# A table of band gaps for crystals of space group P4/nmm

For this table we took 9 crystals of space group P4/nmm and ran LDA (VWN) calculations in FLEUR MaX-R8.1 to get their band gaps. All the crystal structures had been relaxed beforehand with r2SCAN+rVV10, and those were the structures the calculations used. The mean atomic mass in the table was not a calculated result. It followed directly from the formula.

```
crystal,band gap (eV),mean atomic mass (u)
SnPbF4,3.23,67.0
PbIF,1.60,117.7
CdGeO2,1.25,54.3
CdPbO2,1.21,87.9
PbO,1.17,111.6
GeO,0.88,44.3
Pb2SeS,0.21,131.4
MgCdO2,0.00,42.2
SnO,0.00,67.4
```

Knowing the mean atomic mass of a crystal in this set told us little about its band gap. SnPbF4 and SnO had nearly the same mean atomic mass, 67.0 u and 67.4 u, but clearly different band gaps, 3.23 eV and 0.00 eV.